# Minimum direct gap and formation energy of crystals of space group C2/m that contain oxygen: calculated values

Scope: 17 crystals of space group C2/m that contain oxygen. Quantities: minimum direct gap and formation energy. Method: PBE, run in GPAW. The mean atomic mass is not a calculated result. It follows from the chemical formula.

```json
[
  {"crystal": "Sr2MgB2O6", "minimum direct gap (eV)": 4.6, "mean atomic mass (u)": 29, "formation energy (eV/atom)": -2.79},
  {"crystal": "LuAlO3", "minimum direct gap (eV)": 4.2, "mean atomic mass (u)": 50, "formation energy (eV/atom)": -3.07},
  {"crystal": "MgZrO3", "minimum direct gap (eV)": 4.1, "mean atomic mass (u)": 33, "formation energy (eV/atom)": -2.95},
  {"crystal": "Zn2P2O7", "minimum direct gap (eV)": 4.1, "mean atomic mass (u)": 28, "formation energy (eV/atom)": -1.89},
  {"crystal": "YAlO3", "minimum direct gap (eV)": 4.0, "mean atomic mass (u)": 33, "formation energy (eV/atom)": -3.10},
  {"crystal": "Sr2TaInO6", "minimum direct gap (eV)": 3.8, "mean atomic mass (u)": 57, "formation energy (eV/atom)": -2.66},
  {"crystal": "Zr3Hf2O10", "minimum direct gap (eV)": 3.6, "mean atomic mass (u)": 53, "formation energy (eV/atom)": -3.39},
  {"crystal": "Mg4ZrSiO8", "minimum direct gap (eV)": 3.3, "mean atomic mass (u)": 25, "formation energy (eV/atom)": -2.76},
  {"crystal": "Si3CO8", "minimum direct gap (eV)": 3.2, "mean atomic mass (u)": 19, "formation energy (eV/atom)": -1.65},
  {"crystal": "TiO2", "minimum direct gap (eV)": 2.9, "mean atomic mass (u)": 27, "formation energy (eV/atom)": -3.03},
  {"crystal": "NaLaSn2O6", "minimum direct gap (eV)": 2.4, "mean atomic mass (u)": 50, "formation energy (eV/atom)": -2.01},
  {"crystal": "V2ZnO6", "minimum direct gap (eV)": 2.4, "mean atomic mass (u)": 29, "formation energy (eV/atom)": -2.08},
  {"crystal": "NaScSn2O6", "minimum direct gap (eV)": 2.0, "mean atomic mass (u)": 40, "formation energy (eV/atom)": -2.01},
  {"crystal": "NaCu7O4", "minimum direct gap (eV)": 0.8, "mean atomic mass (u)": 44, "formation energy (eV/atom)": -0.50},
  {"crystal": "ZnAg2SnO4", "minimum direct gap (eV)": 0.6, "mean atomic mass (u)": 58, "formation energy (eV/atom)": -1.01},
  {"crystal": "Co2PbAs2H2O10", "minimum direct gap (eV)": 0.5, "mean atomic mass (u)": 37, "formation energy (eV/atom)": -1.07},
  {"crystal": "Cu7AuO4", "minimum direct gap (eV)": 0.3, "mean atomic mass (u)": 59, "formation energy (eV/atom)": -0.31}
]
```

Of all entries, Sr2MgB2O6 has the largest minimum direct gap (4.6 eV). The smallest belongs to Cu7AuO4 (0.3 eV). Sorting by minimum direct gap shows a tendency: a larger minimum direct gap is usually paired with a lower formation energy. One exception is Zn2P2O7 against TiO2: Zn2P2O7 has the larger minimum direct gap (4.1 eV against 2.9 eV), yet its formation energy is higher (-1.89 eV/atom against -3.03 eV/atom). The 3 crystals that contain magnesium have a mean minimum direct gap of 4.0 eV. The others average 2.5 eV.